**A table of band gap and effective electron mass for crystals that contain germanium**

I ran PBEsol calculations in CP2K 2026.2 for 12 crystals that contain germanium, and the table below gives the band gap and effective electron mass that came out of them. Before these calculations, the structures were relaxed with PBE. The mean atomic mass is listed only for reference, since it follows from the formula rather than from the calculations.

| crystal | structure | band gap (eV) | electron mass (mₑ) | mean atomic mass (u) |
|---|---|---|---|---|
| ZrSiGeO6 | P2 | 4.393 | 0.78 | 32 |
| Si5GeN8 | Pm | 3.896 | 0.50 | 23 |
| ZrHfGe2O8 | Pm | 3.543 | 0.65 | 45 |
| Si3Ge2SnN8 | Pm | 2.369 | 0.35 | 33 |
| Ge3N4 | P31c | 2.019 | 0.24 | 39 |
| Li2GeSeS2 | Cc | 1.807 | 0.46 | 38 |
| HfGeO4 | I4_1md | 1.696 | 0.32 | 53 |
| Li4Ge2Se5S | P1 | 1.551 | 0.36 | 50 |
| Li2GeSe3 | Cc | 1.485 | 0.33 | 54 |
| Ge5SnN8 | Pm | 1.309 | 0.20 | 42 |
| Ge5SnN8 | R-3m | 1.068 | 0.15 | 42 |
| Ge2Sn3O10 | Cmmm | 0.459 | 0.15 | 44 |

The effective electron mass and the band gap broadly go together here, so that a larger effective electron mass usually comes with a larger band gap. Li4Ge2Se5S and Ge3N4 go against the trend. With an effective electron mass of 0.36 mₑ, Li4Ge2Se5S lies above Ge3N4 at 0.24 mₑ, while its band gap is smaller, at 1.551 eV against 2.019 eV. Averaged over the 4 crystals that contain tin, the effective electron mass is 0.21 mₑ, compared with 0.46 mₑ for the rest. Calculations of this kind don't show whether all of these crystals can actually be made, and some of them exist only on paper.